Density of states near the Fermi level and work function across films with (10-10) faces

We run PBEsol calculations in Quantum ESPRESSO 7.5 on 11 films with (10-10) faces and collect their density of states near the Fermi level and work function in the table below. Before these calculations, we relax the crystal structures with a different method, PBE.

| crystal | crystal structure | film | DOS within 0.2 eV of the Fermi level (states/eV per atom) | work function (eV) |
|---|---|---|---|---|
| WN(10-10) | – | 8 Å, W at the surface | 0.515 | 4.459 |
| AlCu(10-10) | R-3m | 6.4 Å | 0.321 | 4.389 |
| Ti9Mo2(10-10) | – | 14 Å, Mo at the surface | 1.312 | 4.359 |
| NbCo3(10-10) | P6_3/mmc | 9.0 Å | 1.497 | 4.339 |
| TiMoN2(10-10) | P-3m1 | 9.9 Å | 0.444 | 4.266 |
| ZrN(10-10) | NiAs type | 5.5 Å | 0.253 | 3.924 |
| InW2N3(10-10) | – | 8 Å, In at the surface | 0.423 | 3.767 |
| NbN(10-10) | – | 8 Å, Nb at the surface | 0.474 | 3.706 |
| Sc(10-10) | hcp | 11.5 Å | 2.004 | 3.569 |
| Ti(10-10) | – | 14 Å, Ti at the surface | 1.218 | 3.562 |
| Nb2C(10-10) | – | 8 Å, Nb at the surface | 0.872 | 3.381 |

Sorting by density of states near the Fermi level doesn't sort the crystals by work function in any clear way. Averaging the density of states near the Fermi level over the 5 crystals that contain nitrogen gives 0.422 states/eV per atom. Over the remaining crystals it gives 1.204 states/eV per atom.